**Crystals of space group P3m1 that contain sulfur: calculated density, band gap, lattice parameter a and formation energy**

We report the density, band gap, lattice parameter a and formation energy of 6 crystals of space group P3m1 that contain sulfur. Every value results from a calculation with rev-vdW-DF2 in VASP.

| crystal | density (g/cm³) | band gap (eV) | a (Å) | formation energy (eV/atom) |
|---|---|---|---|---|
| BePbSeS | 5.6 | 0.384 | 3.78 | -0.55 |
| TiReSe2S2 | 6.5 | 0.000 | 3.38 | -0.72 |
| TaCrSe2S2 | 6.6 | 0.000 | 3.26 | -0.78 |
| Ga4TeSe2S | 4.8 | 0.256 | 3.83 | -0.51 |
| Zn3In2S6 | 4.3 | 0.000 | 3.88 | -0.73 |
| W4Te2Se3S3 | 8.9 | 0.472 | 3.30 | -0.53 |

The band gap and the formation energy follow a common trend: where the band gap is larger, the formation energy is usually higher too. One exception is BePbSeS: its band gap is larger than that of Ga4TeSe2S (0.384 eV against 0.256 eV), yet its formation energy is lower (-0.55 eV/atom against -0.51 eV/atom).